## Phosphorus-doped crystals and their gap between filled and empty levels and distance to the site's neighbours

The gap between filled and empty levels and distance to the site's neighbours in this table came from HSE06 calculations run in the unnamed code, one for each of the 9 phosphorus-doped crystals.

| crystal | crystal structure | defect | gap between filled and empty levels (eV) | mean distance to neighbours (Å) |
|---|---|---|---|---|
| CaTa4O11 | P6_322 | P-doped, cell of 32 atoms | 2.0 | 2.53 |
| GaInTe2 | I4/mcm | P-doped, cell of 32 atoms | 0.0 | 2.37 |
| PbSe2 | I4/mcm | P-doped, cell of 24 atoms | 0.0 | 2.26 |
| GaAgO2 | Pna2_1 | P-doped, cell of 32 atoms | 1.0 | 2.30 |
| Sr2Hf3O8 | C2/m | P-doped, cell of 26 atoms | 1.7 | 2.60 |
| ZrZnN2 | P3m1 | P-doped, cell of 36 atoms | 2.8 | 2.47 |
| Sn3TeSe8 | – | P-doped, sheet, cell of 36 atoms | 0.0 | 2.57 |
| BiFeO3 | R3c | P-doped, cell of 40 atoms | 3.0 | 2.26 |
| Mo3Te4 | R-3 | P-doped, cell of 28 atoms | 0.0 | 2.43 |

Averaged over the 3 crystals that contain tellurium, the gap between filled and empty levels came to 0.0 eV, and over the rest to 1.8 eV. Here distance to the site's neighbours did not follow gap between filled and empty levels in either direction in any clear way.